For 15 crystals of space group P2_1/c that contain oxygen, the maximum atomic spin moment and band gap on the k-point mesh were computed at the r2SCAN level with VASP. The values are given in the table. The calculations were carried out on structures relaxed with PBE+U. Gaps under 0.1 eV are given as zero.

| crystal | max. spin moment of an atom (μB) | gap on the k-point mesh (eV) |
|---|---|---|
| Sr2FeWO6 | 3.68 | 0.38 |
| MnIn2FeO6 | 4.11 | 1.00 |
| MnTeO3F | 3.76 | 0.53 |
| CoWO3F | 2.63 | 0.20 |
| V2NiAs2O8 | 2.60 | 0.41 |
| Lu2CrFeO6 | 4.08 | 1.26 |
| VCr2P2O8 | 3.72 | 1.13 |
| Li2MnS2O8 | 4.60 | 4.26 |
| Fe2NiAs2O8 | 3.65 | 0.47 |
| Sc2Mn2Fe2O9 | 4.04 | 0.84 |
| MnCrIn2O6 | 3.77 | 0.87 |
| La2CoIrO6 | 2.70 | 0.00 |
| Li2MnC2O6 | 4.57 | 3.28 |
| MnS2O6 | 4.46 | 1.34 |
| La2TlCoO6 | 3.00 | 0.69 |

Across the table, the band gap on the k-point mesh and the maximum atomic spin moment mostly increased together. One deviation concerned VCr2P2O8 and Sc2Mn2Fe2O9. Although VCr2P2O8 had the larger band gap on the k-point mesh, with 1.13 eV against 0.84 eV, its maximum atomic spin moment (3.72 μB) was smaller than that of Sc2Mn2Fe2O9 (4.04 μB). Averaged over the 3 crystals that contain cobalt, the maximum atomic spin moment was 2.78 μB. The remaining crystals averaged 3.92 μB. The extremes of the maximum atomic spin moment were 4.60 μB for Li2MnS2O8 and 2.60 μB for V2NiAs2O8.